**Calculated heat capacity at 300 K, Debye temperature and maximum zone-centre phonon frequency without LO shift of crystals of space group P6_3/mmc**

This page collects calculated heat capacity at 300 K, Debye temperature and maximum zone-centre phonon frequency without LO shift for 19 crystals of space group P6_3/mmc. The calculations used PBEsol as implemented in VASP.

| crystal | isobaric heat capacity at 300 K (J/(K·mol of atoms)) | elastic Debye temperature (K) | max. phonon at Γ, no LO shift (cm⁻¹) |
|---|---|---|---|
| K3Sb | 25 | 162.11 | 132.3 |
| Au | 26 | 155.01 | 148.3 |
| BaAgSb | 25 | 217.59 | 150.4 |
| BaAuAs | 25 | 219.78 | 151.8 |
| SrAuSb | 25 | 213.25 | 156.2 |
| BaNa2 | 26 | 150.75 | 158.6 |
| KCuTe | 25 | 231.14 | 188.2 |
| Sn | 24 | 201.30 | 188.7 |
| BaMg2 | 25 | 221.08 | 226.7 |
| Ti2Sn | 24 | 395.21 | 287.2 |
| TiAlAg | 24 | 406.18 | 312.3 |
| BaLiBi | 24 | 200.85 | 318.9 |
| BaLiSb | 24 | 239.94 | 333.9 |
| Li3Sb | 22 | 349.15 | 424.3 |
| Li2CuAs | 23 | 414.31 | 429.3 |
| Nb2AsC | 21 | 555.50 | 627.5 |
| MoC | 18 | 504.24 | 688.1 |
| GaAuO2 | 20 | 347.91 | 694.1 |
| C | 6 | 2239.56 | 1317.6 |

The Debye temperature is highest for C and lowest for BaNa2, with values of 2239.56 K and 150.75 K. The heat capacity at 300 K and the Debye temperature tend to move in opposite directions: where the heat capacity at 300 K is higher, the Debye temperature is usually lower. Compare KCuTe and BaLiBi: the heat capacity at 300 K of KCuTe is higher (25 J/(K·mol of atoms) against 24 J/(K·mol of atoms)), while its Debye temperature of 231.14 K is higher than the 200.85 K of BaLiBi. Likewise, BaMg2 has a higher heat capacity at 300 K than Sn (25 J/(K·mol of atoms) against 24 J/(K·mol of atoms)) but a Debye temperature that is higher (221.08 K against 201.30 K). Among the 3 crystals that contain carbon, the Debye temperature averages 1099.77 K. The other crystals average 257.85 K.